Density and lattice parameter a of crystals of space group I4/mmm that contain phosphorus

We calculated the density and lattice parameter a for 12 crystals of space group I4/mmm that contain phosphorus, using PET-MAD-S 1.6 in UPET, and collected the results in the table that follows. The mean atomic mass isn't a result of the calculations. It follows directly from the formula.

| crystal | density (g/cm³) | mean atomic mass (u) | a (Å) |
|---|---|---|---|
| Ca4P2O | 2.61 | 34 | 4.486 |
| Zr4P4C | 3.81 | 56 | 4.594 |
| CaFe2P2 | 4.95 | 43 | 3.801 |
| CaNi2P2 | 5.18 | 44 | 3.878 |
| SrFe2P2 | 5.27 | 52 | 3.788 |
| BaFe2P2 | 5.75 | 62 | 3.797 |
| LaFe2P2 | 6.48 | 63 | 3.768 |
| BaRh2P2 | 6.73 | 81 | 3.964 |
| Lu2Sc2As3P | 6.81 | 87 | 5.543 |
| SrPd2P2 | 6.83 | 72 | 4.266 |
| LaRu2P2 | 7.40 | 81 | 4.012 |
| BaIr2P2 | 9.66 | 117 | 3.967 |

- If you try to line up the mean atomic masses against the lattice parameters a, no clear pattern comes out for these crystals.
- The 4 crystals that contain iron have a mean lattice parameter a of 3.788 Å, while the others average 4.339 Å.
- Take CaFe2P2 3.801 Å, SrFe2P2 3.788 Å, BaFe2P2 3.797 Å: only one element changes, down its group, but the lattice parameter a neither climbs nor drops all the way through.